In this example, UPET 0.3.1 and PET-OMAD-S were used to calculate the volume per atom and transverse speed of sound for 18 crystals of three elements, and the results are collected in the table below. Unlike the other columns, the mean atomic mass comes from the formula alone, not from the calculations.

| crystal | structure | volume per atom (Å³) | mean atomic mass (u) | transverse speed of sound (km/s) |
|---|---|---|---|---|
| Y3Sc4N7 | Cm | 12.5 | 39 | 5.1 |
| Si4GeC | C222_1 | 16.3 | 33 | 4.6 |
| Ti2TaSi6 | C222 | 14.0 | 49 | 4.3 |
| Ti3Nb3Si4 | Amm2 | 15.2 | 53 | 4.2 |
| Y2Si2O7 | C2/m | 13.0 | 31 | 3.8 |
| SiSn3C4 | P-43m | 14.3 | 54 | 3.7 |
| Zr3SnO8 | R-3 | 11.4 | 43 | 3.7 |
| Ni2HN | P-4m2 | 8.0 | 33 | 2.9 |
| YGaN2 | Cm | 14.1 | 47 | 2.9 |
| TaMoN2 | P4/mmm | 10.2 | 76 | 2.8 |
| Al3Cu2Ag | P2/m | 14.2 | 53 | 2.7 |
| BeSnAs2 | I-42d | 21.9 | 69 | 2.6 |
| AgPtW2 | Pmm2 | 15.4 | 168 | 2.3 |
| In4As3N | P-43m | 24.6 | 87 | 2.2 |
| Ti2CuAg | P4/mmm | 14.9 | 67 | 2.2 |
| SrSn3Te4 | Pm-3m | 32.5 | 119 | 1.9 |
| CuAu3Sb4 | P2/m | 22.1 | 143 | 1.4 |
| In7CuAu4 | P-43m | 22.3 | 138 | 1.0 |

A quick scan shows that the transverse speed of sound ranges from 1.0 km/s for In7CuAu4 up to 5.1 km/s for Y3Sc4N7. Next, compare transverse speed of sound and mean atomic mass. In this table, a higher transverse speed of sound usually goes along with a lower mean atomic mass. Looking closely, Ti2TaSi6 and Ni2HN do not fit the pattern. The transverse speed of sound is 4.3 km/s for Ti2TaSi6 and 2.9 km/s for Ni2HN, while the mean atomic mass is 49 u for Ti2TaSi6 and 33 u for Ni2HN, so the mean atomic mass of Ti2TaSi6 is higher. Another counterexample comes from Y3Sc4N7 and Y2Si2O7. If you look at the transverse speed of sound, Y3Sc4N7 has the higher value (5.1 km/s against 3.8 km/s). Now look at the mean atomic mass. Here Y3Sc4N7 has 39 u and Y2Si2O7 has 31 u, so the mean atomic mass of Y3Sc4N7 is higher than that of Y2Si2O7.